Below are the net spin moments per atom of 8 crystals of two elements. We calculated them with PBE+D3(BJ), using VASP. Bear in mind that the mean atomic mass is not a computed value. The formula fixes it.

| crystal | structure | net moment per atom (μB) | mean atomic mass (u) |
|---|---|---|---|
| CrBr2 | P-1 | 0.000 | 71 |
| RuS2 | CdI2 type | 0.150 | 55 |
| VS2 | R3m | 0.250 | 38 |
| CuCl2 | C2/m | 0.326 | 45 |
| CoI2 | P4/mmm | 0.737 | 104 |
| MnO2 | rutile | 1.000 | 29 |
| VI2 | CdI2 type | 1.000 | 102 |
| MnCl2 | P4_2/nmc | 1.667 | 42 |

Do not look for a pattern between net spin moment per atom and mean atomic mass here. The table shows none. The largest net spin moment per atom belongs to MnCl2, with 1.667 μB. The smallest net spin moment per atom belongs to CrBr2, with 0.000 μB.